Calculations with r2SCAN, run in the unnamed code, provide the substitution energy, distance to the site's neighbours and maximum gap near the Fermi level of the 13 point defects in crystals that contain silicon below.

| crystal | crystal structure | defect | substitution energy (eV) | mean distance to neighbours (Å) | max. gap near the Fermi level (eV) |
|---|---|---|---|---|---|
| Si4Ge | R-3m | Sb-doped, cell of 40 atoms | 1.08 | 2.57 | 0.502 |
| CdSiAs2 | I-42d | Ga-doped, cell of 40 atoms | 0.92 | 2.54 | 0.874 |
| Si3As4 | P31c | Ga-doped, cell of 28 atoms | −0.46 | 2.46 | 0.374 |
| Sr3Si2Sb4 | C2/c | Se-doped, cell of 36 atoms | −1.04 | 2.41 | 0.762 |
| Zn2Si2As3P | C2 | S-doped, cell of 32 atoms | 0.81 | 2.41 | 1.161 |
| Si2GeSn | R3m | B-doped, cell of 28 atoms | 0.66 | 2.23 | 0.336 |
| MgZnSi2N4 | P2_1 | S-doped, cell of 32 atoms | 3.89 | 2.22 | 3.380 |
| Zn4SiSnO8 | F-43m | P-doped, cell of 56 atoms | 5.83 | 2.19 | 0.800 |
| ZnAg2SiO4 | Pc | Cd-doped, cell of 32 atoms | 1.01 | 2.16 | 0.867 |
| SiC | R3m | O-doped, cell of 70 atoms | 0.67 | 2.00 | 2.144 |
| Si3N4 | P6_3/m | Rh-doped, cell of 42 atoms | 7.43 | 1.95 | 2.182 |
| MnSiN2 | Pna2_1 | Ga-doped, cell of 32 atoms | 2.84 | 1.92 | 2.287 |
| SiO2 | P4_2/mnm | C-doped, cell of 48 atoms | 9.10 | 1.90 | 3.489 |

As a rule, the maximum gap near the Fermi level is smaller where the distance to the site's neighbours is larger, with some exceptions. Ga-doped CdSiAs2 runs against this trend. Its distance to the site's neighbours is larger than that of B-doped Si2GeSn (2.54 Å against 2.23 Å), yet its maximum gap near the Fermi level is larger (0.874 eV against 0.336 eV). Compare B-doped Si2GeSn and S-doped MgZnSi2N4. Their distances to the site's neighbours almost agree, 2.23 Å against 2.22 Å, but their maximum gaps near the Fermi level differ clearly, 0.336 eV against 3.380 eV.